# Computed mean nearest-neighbour distance and formation energy of crystals of space group P3m1

The following table covers 10 crystals of space group P3m1 and gives their mean nearest-neighbour distance and formation energy as calculated with PET-OMAD-S in UPET. The calculations do not produce the mean atomic mass. The formula determines it.

```
crystal,mean nearest-neighbour distance (Å),mean atomic mass (u),formation energy (eV/atom)
Si3Ge3C2,2.1401,41,0.933
TiW,2.7369,116,0.274
Si2C,1.9704,23,0.186
Ga4In2Sb5N,2.5209,94,0.112
Si3Ge4Sn,2.4313,62,0.067
HfSi3C4,1.9318,39,-0.132
Zn2Hg2P2BrCl,2.4337,89,-0.300
Ga3InB2N6,1.7766,36,-0.323
SnPb2SeS2,2.9288,113,-0.513
HfTiNb2C2N2,2.1935,58,-1.167
```

At 2.9288 Å, the mean nearest-neighbour distance of SnPb2SeS2 is the largest in the set. Ga3InB2N6 has the smallest, 1.7766 Å. In general, where the mean atomic mass is higher, the mean nearest-neighbour distance is larger too. One exception is TiW compared with SnPb2SeS2. Its mean atomic mass is higher (116 u against 113 u), while its mean nearest-neighbour distance is smaller (2.7369 Å against 2.9288 Å).